Calculated density, formation energy and mean nearest-neighbour distance of crystals of space group R-3m

The table lists the density, formation energy and mean nearest-neighbour distance of 9 crystals of space group R-3m, which we calculate with MACE-MPA-0 in MACE. Unlike the other columns, the mean atomic mass results from the formula alone.

| crystal | density (g/cm³) | formation energy (eV/atom) | mean nearest-neighbour distance (Å) | mean atomic mass (u) |
|---|---|---|---|---|
| LaSb5O12 | 5.9 | -1.90 | 2.04 | 52 |
| Hf3NbC4 | 11.5 | -0.92 | 2.30 | 85 |
| Sn2TeSe | 6.1 | -0.37 | 3.08 | 111 |
| MgGa2As2 | 4.8 | -0.33 | 2.57 | 63 |
| Zr2FeCo3 | 8.2 | -0.31 | 2.58 | 69 |
| AgPd | 10.8 | -0.05 | 2.84 | 107 |
| CdCN2 | 4.6 | -0.01 | 1.53 | 38 |
| FeCu4 | 8.6 | 0.07 | 2.56 | 62 |
| Fe3Co2 | 8.1 | 0.07 | 2.52 | 57 |

Among the crystals, Sn2TeSe reaches the largest mean nearest-neighbour distance with 3.08 Å, while CdCN2 shows the smallest mean nearest-neighbour distance with 1.53 Å. In most cases a higher mean atomic mass comes with a larger mean nearest-neighbour distance. A comparison of Hf3NbC4 and MgGa2As2 runs against this tendency. Hf3NbC4 has the higher mean atomic mass of the two (85 u against 63 u), while its mean nearest-neighbour distance (2.30 Å) is smaller than that of MgGa2As2 (2.57 Å).